**On the densities of states near the Fermi level of crystals of space group Cmmm that contain silicon**

We calculated the densities of states near the Fermi level of 8 crystals of space group Cmmm that contain silicon with PBEsol, running SIESTA 5.4.2, and the values are set out in the table below. The crystal structures had been relaxed beforehand with PBE. The mean atomic mass was derived from the formula of each crystal rather than from the calculations.

```
crystal	DOS within 0.2 eV of the Fermi level (states/eV per atom)	mean atomic mass (u)
LaZnNiSi	0.8	73
TiSi	0.6	38
HfNbSi2	0.5	82
HfTiSi2	0.5	71
HfTaSi2	0.5	104
ZrHfSi2	0.5	81
BaHfInSi2	0.4	97
MoSiGe	0.2	66
```

The mean atomic mass and the density of states near the Fermi level did not show any clear connection here. The values of the density of states near the Fermi level spanned the range between MoSiGe, with 0.2 states/eV per atom, and LaZnNiSi, with 0.8 states/eV per atom.